Mean nearest-neighbour distance, density and net spin moment per atom for crystals of space group F-43m

This memo covers 6 crystals of space group F-43m. Their mean nearest-neighbour distance, density and net spin moment per atom were calculated with GPAW 26.7.0 using PBE, and the results are tabulated below. The mean atomic mass is derived from the formula, not from the calculations.

```
crystal,mean nearest-neighbour distance (Å),mean atomic mass (u),density (g/cm³),net moment per atom (μB)
MnAlPtSn,2.828,98.93,9.4,0.93
MnCoNiSn,2.614,72.82,8.8,1.26
TaFeGePbO6,2.160,61.26,7.9,0.50
BaNbCrPbO6,2.175,58.54,7.5,0.30
Ti2CoSi,2.607,45.69,5.6,0.75
V4GeS8,2.298,40.99,3.9,0.31
```

The order by mean atomic mass matches the order by density throughout the table. For density, the extremes are MnAlPtSn at 9.4 g/cm³ and V4GeS8 at 3.9 g/cm³, the former being the highest and the latter the lowest in the table.